### Results for point defects in crystals that contain chlorine: maximum shift of a host atom and defect formation energy

This table holds calculated maximum shift of a host atom and defect formation energy for 11 point defects in crystals that contain chlorine, obtained with PBE+D3(BJ) in VASP.

| crystal | crystal structure | defect | max. shift of a host atom (Å) | defect formation energy (eV) |
|---|---|---|---|---|
| HfNCl | R-3m | F interstitial, cell of 25 atoms | 1.357 | 0.10 |
| Nb3Cl8 | P-3m1 | Cl vacancy (site 4 of 4), cell of 43 atoms | 0.116 | 4.17 |
| BiTeCl | P6_3mc | Li interstitial, −1% biaxial strain in the (0001) plane, cell of 25 atoms | 0.182 | −0.98 |
| BiSCl | Pnma | Cl vacancy, cell of 23 atoms | 0.096 | 2.81 |
| ZrCl3 | P6_3/mcm | O interstitial, cell of 25 atoms | 2.054 | −2.87 |
| AlCl3 | C2/m | O interstitial, −1.5% biaxial strain in the (001) plane, cell of 33 atoms | 0.995 | −0.02 |
| NbS2Cl2 | C2/m | S vacancy (site 2 of 2), cell of 29 atoms | 0.865 | 0.85 |
| ZrNCl | R-3m | Cl vacancy, cell of 23 atoms | 0.104 | 3.75 |
| Zn2NCl | P3m1 | Cl vacancy, +2% biaxial strain in the (0001) plane, cell of 35 atoms | 0.523 | 2.77 |
| TiCl3 | P6_3/mcm | Ti vacancy, cell of 23 atoms | 0.363 | 2.46 |
| MgCl2 | R-3m | Mg vacancy, +2% biaxial strain in the (0001) plane, cell of 35 atoms | 0.090 | 1.97 |

The maximum shift of a host atom ranged from 0.090 Å for the Mg vacancy in MgCl2 to 2.054 Å for the O interstitial in ZrCl3. Crystals with a larger maximum shift of a host atom mostly had a lower defect formation energy. One exception was the Cl vacancy in Nb3Cl8: its maximum shift of a host atom was larger than that of the Mg vacancy in MgCl2 (0.116 Å against 0.090 Å), yet its defect formation energy was higher (4.17 eV against 1.97 eV). The defects were neutral, and their energies were for atoms exchanged with the pure elements.